The table lists formation energy, maximum zone-centre phonon frequency without LO shift and minimum optical phonon frequency for 10 crystals of four elements, calculated with MACE-MPA-0 in MACE.

```
crystal      structure  formation energy (eV/atom)  max. phonon at Γ, no LO shift (cm⁻¹)  min. optical phonon at Γ (cm⁻¹)
GaInSbAs        P222_1                       -0.19                                   213                             43.9
Y2Pt2BiSb          R3m                       -1.13                                   163                             57.6
AgAuPdSn          R-3m                       -0.19                                   139                             26.9
Ti4AlInO2        P-6m2                       -1.44                                   378                             73.2
CoNiPdPt          P2/m                        0.02                                   238                             48.5
TiTaCuRu         F-43m                       -0.20                                   211                             91.2
CoNi2Ir3Si3       P3m1                       -0.22                                   367                             27.4
HfTiS2O2          Cmmm                       -2.18                                   601                           -237.3
La2MgSiO6          R-3                       -3.30                                   705                             45.9
Ca3Ti2SnO9      P4/mmm                       -2.89                                   821                           -150.6
```

Of the crystals listed, CoNiPdPt has the highest formation energy and La2MgSiO6 the lowest. In most cases, the higher the maximum zone-centre phonon frequency without LO shift, the lower the formation energy.

One exception: CoNiPdPt, with maximum zone-centre phonon frequency without LO shift 238 cm⁻¹, has a formation energy of 0.02 eV/atom, while Y2Pt2BiSb, with maximum zone-centre phonon frequency without LO shift 163 cm⁻¹, has -1.13 eV/atom. So CoNiPdPt has the higher maximum zone-centre phonon frequency without LO shift but its formation energy is higher. Of the crystals listed, 4 contain oxygen. Their mean formation energy is -2.45 eV/atom, against -0.32 eV/atom for the others. Sign convention: imaginary phonon frequencies are reported as negative. Their presence marks the structure as unstable in this form.